To get a feel for how such data can be read, we start from a table of 7 films that contain hafnium. Their ionisation energy, surface energy and minimum direct gap were calculated with PBEsol in Quantum ESPRESSO.

```
crystal          crystal structure    film  ionisation energy (eV)  surface energy (J/m²)  minimum direct gap (eV)
HfGeO4(010)                 P2_1/m   7.8 Å                    7.34                    0.5                     3.98
Sr2ZrHfO6(100)                I4/m  11.5 Å                    6.03                    1.2                     3.95
HfO2(100)                 P4_2/nmc  12.4 Å                    5.43                    1.5                     3.65
HfTiO4(110)                   C2/m   7.2 Å                    7.46                    0.7                     3.55
HfSO(001)                    P2_13   8.4 Å                    5.11                    1.6                     2.38
Hf2N2O(100)                   C2/m  11.1 Å                    4.77                    1.8                     2.21
Rb2CaHfSe4(010)               C2/m  10.1 Å                    4.00                    0.5                     0.34
```

If we sort the table by ionisation energy, HfTiO4(110) comes out on top with 7.46 eV, and Rb2CaHfSe4(010) sits at the bottom with 4.00 eV. There is a clear trend between the ionisation energy and the minimum direct gap. On the whole, the crystals with a higher ionisation energy also show a larger minimum direct gap. An exception can be found in HfTiO4(110) and Sr2ZrHfO6(100). With 7.46 eV, HfTiO4(110) has a higher ionisation energy than Sr2ZrHfO6(100) with 6.03 eV, yet its minimum direct gap (3.55 eV) is smaller than the minimum direct gap of Sr2ZrHfO6(100) (3.95 eV).